**Results for crystals of four elements: net spin moment per atom, formation energy and volume per atom**

For 8 crystals of four elements, the net spin moment per atom, formation energy and volume per atom were calculated with PBE, using VASP, and are collected in the table. The mean atomic mass is derived from the chemical formula rather than from the calculations.

```
crystal	mean atomic mass (u)	net moment per atom (μB)	formation energy (eV/atom)	volume per atom (Å³)
SrCoCO2 (P4/mmm)	38.1	0.1	-0.650	11.91
Sm2TiAlO6 (P4/mmm)	47.2	1.1	-3.163	11.44
Mn4MoBP (Cmc2_1)	51.1	0.3	-0.308	11.08
CaHfRu2O6 (R32)	51.7	0.2	-1.874	11.24
La2V3Ni9As7 (P-6)	70.6	0.0	-0.631	14.60
HfV2SiGe (Pbcm)	76.2	0.0	-0.472	15.37
Ta4NbCrC4 (C2/m)	91.7	0.2	-0.465	12.48
Ta6V3Fe3B2 (Imm2)	102.0	0.1	-0.270	14.06
```

Where the mean atomic mass is higher, the formation energy is usually higher too. One exception is given by La2V3Ni9As7 and Mn4MoBP, with values of mean atomic mass of 70.6 u and 51.1 u and values of formation energy of -0.631 eV/atom and -0.308 eV/atom. Here the crystal with the higher mean atomic mass, La2V3Ni9As7, has the lower formation energy.